## Table of formation energy and maximum atomic spin moment for crystals of three elements

For 12 crystals of three elements, we calculated the formation energy and maximum atomic spin moment with PBE, using VASP. The results are collected in the table below. The column with the mean atomic mass needs no calculation, since the formula fixes it.

```
crystal	mean atomic mass (u)	formation energy (eV/atom)	max. spin moment of an atom (μB)
Ga2CoO4 (spinel)	37	-1.53	2.54
LaFe4P12 (Im-3)	43	-0.64	0.00
VWO5 (Amm2)	45	-2.16	0.85
CoNiSi (Pnma)	49	-0.49	0.08
V2OsB2 (P4/mnc)	63	-0.62	0.00
Mn2OsC2 (P4/mbm)	65	0.41	2.85
V5Ga18Ni3 (Cm)	65	-0.11	0.55
VCu7As4 (C2/c)	66	-0.03	0.00
Ti5MnSn5 (Immm)	81	-0.23	3.21
TaFeAs (Pnma)	104	-0.39	0.00
FeCo3Te8 (R-3)	104	-0.16	0.61
TaMnSb (Pnma)	119	0.11	0.00
```

In this table, the mean atomic mass and the maximum atomic spin moment show no clear relation.